Using GPAW, the density of states near the Fermi level and defect formation energy were calculated at the r2SCAN level for 10 point defects in crystals that contain silicon, and the values are summarised in the following table.

| crystal | crystal structure | defect | DOS within 0.4 eV of the Fermi level (states/eV per atom) | defect formation energy (eV) |
|---|---|---|---|---|
| Pt4SiGe | Cmmm | Si-on-Ge antisite, cell of 24 atoms | 0.254 | -0.96 |
| CoNiSi4 | R-3m | Co-on-Ni antisite, cell of 24 atoms | 0.217 | -0.08 |
| Ti2TaNbSi4 | Pmmm | Ta vacancy, cell of 31 atoms | 0.493 | 1.90 |
| Hf3TaSi8 | C222 | Si vacancy (next to 4 Hf, 9 Si and 1 Ta), cell of 23 atoms | 0.328 | 2.09 |
| HfTiNb2Si4 | R3m | Nb vacancy (site 1 of 2), cell of 31 atoms | 0.470 | 2.15 |
| SiGe2Sn | Pm | Sn vacancy (site 1 of 3), cell of 23 atoms | 0.203 | 2.52 |
| SiGe | P3m1 | Ge vacancy (next to 4 Ge), cell of 53 atoms | 0.081 | 2.70 |
| TaW2MoSi8 | P2/m | Si vacancy (next to 1 Mo, 5 Si, 2 Ta and 2 W), cell of 23 atoms | 0.336 | 2.86 |
| Si4Ge3C | R3m | Ge vacancy (site 2 of 3), cell of 31 atoms | 0.146 | 3.03 |
| PtSi | Pnma | Si-on-Pt antisite, cell of 32 atoms | 0.266 | 4.73 |

At 4.73 eV, the defect formation energy of the Si-on-Pt antisite in PtSi is the highest in the set. The lowest value, -0.96 eV, belongs to the Si-on-Ge antisite in Pt4SiGe. We find no evident correlation between the density of states near the Fermi level and the defect formation energy across these crystals.

Defect energies refer to neutral defects and to atoms exchanged with the pure elements.